**Calculated maximum gap near the Fermi level and maximum atomic spin moment of nitrogen vacancies in crystals that contain nitrogen**

The table lists the maximum gap near the Fermi level and maximum atomic spin moment of 8 nitrogen vacancies in crystals that contain nitrogen, calculated with HSE06 in VASP 6.6.1. Before these calculations, all structures had been relaxed with r2SCAN.

\begin{tabular}{lrrrr}
\hline
crystal & crystal structure & defect & max. gap near the Fermi level (eV) & max. spin moment of an atom (μB) \\
\hline
Hf3Si3N8 & C2 & N vacancy (site 3 of 4), cell of 27 atoms & 1.499 & 0.31 \\
AlGaB4N6 & Pm & N vacancy (site 3 of 6), cell of 23 atoms & 2.433 & 0.30 \\
Si5GeN8 & I-4 & N vacancy (next to 3 Si), cell of 27 atoms & 1.545 & 0.22 \\
AgCNO & R3m & N vacancy, cell of 31 atoms & 2.992 & 0.21 \\
ScAl2GaN4 & Pm & N vacancy (next to 1 Al, 2 Ga and 1 Sc), cell of 31 atoms & 1.509 & 0.17 \\
Si3N4 & I-43d & N vacancy, cell of 27 atoms & 2.596 & 0.10 \\
Ga3In2N5 & R3m & N vacancy (site 2 of 5), cell of 29 atoms & 1.377 & 0.08 \\
ScN & zinc blende & N vacancy, cell of 31 atoms & 1.810 & 0.04 \\
\hline
\end{tabular}

- In this set, the N vacancy in ScN has the smallest maximum atomic spin moment, 0.04 μB, and the N vacancy in Hf3Si3N8 the largest, 0.31 μB.
- Within this set, knowing the maximum gap near the Fermi level of a crystal says little about its maximum atomic spin moment.
- The N vacancy in Hf3Si3N8 and the N vacancy in ScAl2GaN4 have almost the same maximum gap near the Fermi level (1.499 eV and 1.509 eV) but clearly different maximum atomic spin moment (0.31 μB and 0.17 μB).